**Crystals with the wurtzite structure: lattice parameter c and minimum direct gap**

Here are 7 crystals with the wurtzite structure together with their lattice parameter c and minimum direct gap. These values are calculated, not measured: the method is RPBE, and the program is GPAW.

```
crystal  c (Å)  minimum direct gap (eV)
SiC       5.11                     3.94
ZnS       6.38                     2.09
GaN       5.33                     1.49
ZnSe      6.72                     1.22
ZnTe      7.25                     1.09
InP       6.95                     0.50
SiGe      6.57                     0.38
```

Here the two properties run against each other: where the lattice parameter c is larger, the minimum direct gap is usually smaller. Compare ZnTe and SiGe. ZnTe has the larger lattice parameter c, 7.25 Å against 6.57 Å. But its minimum direct gap, 1.09 eV, is larger than the 0.38 eV of SiGe.